## Work function and density of states near the Fermi level of films with (010) faces that contain platinum

This table holds the work function and density of states near the Fermi level that I calculated for 11 films with (010) faces that contain platinum. The calculations were done with r2SCAN in VASP. The geometries had been relaxed with PBEsol before I ran these calculations.

| crystal | crystal structure | film | work function (eV) | DOS within 0.2 eV of the Fermi level (states/eV per atom) |
|---|---|---|---|---|
| NiPt5Si3(010) | Amm2 | 16.9 Å | 5.15 | 0.222 |
| CoPtSiGe(010) | Pmc2_1 | 12.1 Å | 4.65 | 0.321 |
| PdPtSi2(010) | Pmc2_1 | 18.0 Å | 4.78 | 0.403 |
| PdPtSiGe(010) | P2_1/m | 7.2 Å | 4.77 | 0.403 |
| PtIrSi2(010) | P2_1/m | 7.1 Å | 4.93 | 0.413 |
| TiAl3NiPt(010) | Amm2 | 5.8 Å | 4.51 | 0.554 |
| TaAl2Pt(010) | Pmc2_1 | 17.0 Å | 4.12 | 0.569 |
| Al2CoPt(010) | Pmc2_1 | 20.6 Å | 4.87 | 0.642 |
| AgPt2Ir(010) | – | 8 Å, Ag at the surface | 4.85 | 0.985 |
| Ti5Ni3Pt2(010) | – | 10 Å, Pt at the surface | 4.72 | 1.025 |
| CoPt2Ir(010) | – | 8 Å, Co at the surface | 4.96 | 1.026 |

- I see no clear relation between the work function and the density of states near the Fermi level in this table.
- With work functions of 4.87 eV and 4.85 eV, Al2CoPt(010) and AgPt2Ir(010) are nearly alike in this respect, but not in density of states near the Fermi level, which is 0.642 states/eV per atom and 0.985 states/eV per atom.
- The largest value of density of states near the Fermi level in this set, 1.026 states/eV per atom, is that of CoPt2Ir(010). The smallest, 0.222 states/eV per atom, is that of NiPt5Si3(010).